# Minimum optical phonon frequency and volume per atom for a set of crystals of space group P3m1 that contain oxygen

The entries in the table are the minimum optical phonon frequency and volume per atom of 14 crystals of space group P3m1 that contain oxygen, computed with SevenNet-l3i5 in SevenNet 0.13.0. Unlike the other columns, the mean atomic mass needs no calculation. It is fixed by the formula alone.

```
crystal    min. optical phonon at Γ (cm⁻¹)  mean atomic mass (u)  volume per atom (Å³)
Si3CO8                              -208.8                 18.69                15.319
SiSn3O8                             -180.0                 42.68                25.935
SiGeSn4O8                           -177.9                 50.25                16.854
Zn5CdTe5O                           -175.5                 91.11                27.753
Ti3CO8                              -163.7                 23.63                20.154
La3TiO6                             -148.9                 56.06                14.944
LaSc2AlO6                           -123.4                 35.18                11.883
La3FeO6                             -106.6                 56.86                15.143
YAgSO                                -88.5                 61.21                22.646
NaGaSO                               -37.6                 35.19                17.760
LuScAl2O6                             42.6                 36.99                11.918
MnZnTeO                               55.8                 65.98                21.074
MgZn2CuO4                             60.2                 35.33                12.195
MnZnSO                                77.9                 42.09                17.029
```

No clear trend links the minimum optical phonon frequency to the volume per atom among the entries listed. The mean minimum optical phonon frequency is -188.9 cm⁻¹ for the 3 crystals that contain silicon and -55.2 cm⁻¹ for all other crystals in the table. In the table, imaginary phonon frequencies are listed as negative numbers. Where one appears, the structure cannot be considered stable in this form.